## Films with (10-10) faces that contain bismuth: mean nearest-neighbour distance and surface energy

Calculations with PBEsol in GPAW 26.7.0 gave the mean nearest-neighbour distance and surface energy of the 7 films with (10-10) faces that contain bismuth listed here.

| crystal | crystal structure | film | mean nearest-neighbour distance (Å) | surface energy (J/m²) |
|---|---|---|---|---|
| Li3LaBi2(10-10) | P-3m1 | 16.2 Å | 2.8678 | 0.901 |
| NiBi(10-10) | NiAs type | 10.7 Å | 2.5959 | 0.866 |
| MnBi(10-10) | NiAs type | 11.0 Å | 2.7670 | 0.852 |
| PdBi(10-10) | NiAs type | 11.1 Å | 2.7859 | 0.805 |
| BaNaBi(10-10) | P-62m | 14.8 Å | 3.3330 | 0.555 |
| Na3Bi(10-10) | P6_3/mmc | 4.7 Å | 2.9109 | 0.458 |
| In2BiTe3(10-10) | P-3m1 | 11.5 Å | 2.9919 | 0.345 |

Li3LaBi2(10-10) had the highest surface energy in the table (0.901 J/m²), and In2BiTe3(10-10) had the lowest surface energy (0.345 J/m²). Crystals with a larger mean nearest-neighbour distance mostly had a lower surface energy. Against this tendency, the surface energy of Li3LaBi2(10-10) (0.901 J/m²) was higher than that of MnBi(10-10) (0.852 J/m²), even though its mean nearest-neighbour distance was larger (2.8678 Å against 2.7670 Å).